## Calculated Young's modulus and longitudinal speed of sound of crystals of three elements

Calculated with PBEsol in VASP, the Young's modulus and longitudinal speed of sound of 14 crystals of three elements are set out below.

```
crystal	Young's modulus (GPa)	longitudinal speed of sound (km/s)
K3NaH4 (Pm-3m)	30	4.71
LaTlHg2 (Heusler)	40	2.57
Mg3ZnSe4 (P-43m)	46	4.46
KLuTe2 (R-3m)	48	3.12
Ba3GeO (Pm-3m)	67	3.75
Al4As3P (I-42m)	104	6.20
LiGaS2 (R-3m)	104	5.73
RbAlO2 (Fd-3m)	109	6.41
Ca2MgO3 (P-3m1)	200	8.21
TiWN (R3m)	238	5.85
GeSnO4 (Pmmm)	254	7.18
Y3InN4 (R-3m)	259	6.87
LuAl3O6 (R3)	274	7.51
Ti3Ru2Os (P-3m1)	317	6.27
```

At 317 GPa, the Young's modulus of Ti3Ru2Os is the highest in the table. The Young's modulus of K3NaH4, at 30 GPa, is the lowest. Where the longitudinal speed of sound is higher, the Young's modulus is generally higher too. Ca2MgO3 is an exception: its longitudinal speed of sound is higher than that of Ti3Ru2Os (8.21 km/s against 6.27 km/s), yet its Young's modulus is lower (200 GPa against 317 GPa). The comparison of K3NaH4 with KLuTe2 gives a further exception. The longitudinal speed of sound is 4.71 km/s for K3NaH4 and 3.12 km/s for KLuTe2, so K3NaH4 has the higher longitudinal speed of sound, yet its Young's modulus of 30 GPa is lower than the value of 48 GPa for KLuTe2.